The mean nearest-neighbour distance and density of crystals that contain gold

The values in the table below are the mean nearest-neighbour distance and density of 15 crystals that contain gold, calculated with PW91 using VASP 6.6.1. I included the mean atomic mass, though it comes from the formula alone and not from the calculations.

| crystal | structure | mean nearest-neighbour distance (Å) | mean atomic mass (u) | density (g/cm³) |
|---|---|---|---|---|
| AuPt | P4/mmm | 2.8461 | 196.03 | 19.3 |
| Hf4ZnAu | C2/m | 2.9440 | 162.72 | 13.4 |
| AuSn | NiAs type | 2.8739 | 157.84 | 11.0 |
| AuPd | P4/mmm | 2.8650 | 151.69 | 15.1 |
| MgAu2 | cubic Laves | 2.9202 | 139.41 | 11.7 |
| Hf2Ti2ZnAu | Cm | 2.8333 | 119.18 | 10.7 |
| YZnAu | I4mm | 2.9628 | 117.09 | 9.3 |
| MgAu | CsCl type | 2.8633 | 110.64 | 10.2 |
| Cu3AuSn4 | P2/m | 2.6657 | 107.81 | 8.7 |
| GaAuSe2 | P3m1 | 2.5144 | 106.16 | 6.6 |
| RbAuBr3 | C2/m | 2.6905 | 104.43 | 4.8 |
| GaAuSeS | I2_12_12_1 | 2.4123 | 94.43 | 6.7 |
| Cu3AuGe4 | P2/m | 2.5350 | 84.77 | 8.2 |
| Ti4ZnAu | C2/m | 2.7941 | 75.64 | 7.5 |
| Li3Au | Fm-3m | 2.7317 | 54.45 | 5.8 |

The mean atomic mass follows the density fairly well, in the sense that crystals whose density is higher mostly have a higher mean atomic mass too. An example that does not follow the pattern is Cu3AuGe4, whose density of 8.2 g/cm³ exceeds the 6.6 g/cm³ of GaAuSe2, while the mean atomic mass of Cu3AuGe4 (84.77 u) is lower than that of GaAuSe2 (106.16 u).

Density is the mean atomic mass divided by the volume per atom, so the heavier atoms of GaAuSe2 are outweighed by the room they take up, 26.8 Å³ per atom against 17.1 Å³ for Cu3AuGe4. That is why GaAuSe2 ends up the less dense of the two. The highest density belongs to AuPt and the lowest density belongs to RbAuBr3, with values of 19.3 g/cm³ and 4.8 g/cm³.